Mean nearest-neighbour distance and formation energy of crystals that contain sulfur

This table gives calculated values of the mean nearest-neighbour distance and formation energy for 12 crystals that contain sulfur. The calculations used PET-MAD-S 1.6 as implemented in UPET.

| crystal | structure | mean nearest-neighbour distance (Å) | formation energy (eV/atom) |
|---|---|---|---|
| Mg2SeS | P3m1 | 2.492 | -1.57 |
| Na3SI | Pm-3m | 2.861 | -1.36 |
| MgCd2S3 | Pmn2_1 | 2.494 | -1.11 |
| Mg3Hg2SeS4 | R3m | 2.502 | -1.07 |
| ZrSnS4 | P-4m2 | 2.504 | -0.93 |
| Cd3SeS2 | I-4m2 | 2.567 | -0.80 |
| V3Au2TeS6 | P-62m | 2.373 | -0.80 |
| Zn8Te3Se2S3 | Pm | 2.433 | -0.78 |
| CdPb2SeS2 | P3m1 | 2.887 | -0.69 |
| Cd5Te2Se2S | R3m | 2.672 | -0.67 |
| TiCu4GeS6 | Cm | 2.258 | -0.67 |
| Ge4Te2SeS | Pmm2 | 2.676 | -0.07 |

The mean nearest-neighbour distance does not follow the formation energy in any clear way for these crystals. Taking the 3 crystals that contain magnesium as a group, their mean formation energy is -1.25 eV/atom. The remaining crystals average -0.75 eV/atom. The formation energy ranges from -1.57 eV/atom for Mg2SeS to -0.07 eV/atom for Ge4Te2SeS.